Below, 9 films that contain palladium are listed together with their work function and density of states near the Fermi level. All values were computed in VASP 6.6.1 with PBEsol.

```
crystal,crystal structure,film,work function (eV),DOS within 0.2 eV of the Fermi level (states/eV per atom)
SrPdPtAs2(110),P4/nmm,8.9 Å,3.983,0.45
Pd3PtTe2Se2(10-10),–,"7 Å, Se at the surface",5.230,0.66
LaPd3(111),Cu3Au type,9.6 Å,3.631,0.31
Ni3Pd2Si5(010),–,"8 Å, Pd at the surface",4.875,0.25
TiPdGe(10-10),P-62m,3.8 Å,4.671,1.31
CoPd(11-20),WC type,7.9 Å,4.710,1.25
Pd2Ge(10-10),P-62m,11.6 Å,4.771,0.29
PdPtSi2(010),Pmn2_1,16.7 Å,4.939,0.36
PdBi(10-10),NiAs type,3.7 Å,4.702,0.71
```

A comparison of the work function and density of states near the Fermi level columns reveals no consistent trend. Pd3PtTe2Se2(10-10) and LaPd3(111) mark the two ends of the work function range, at 5.230 eV and 3.631 eV respectively.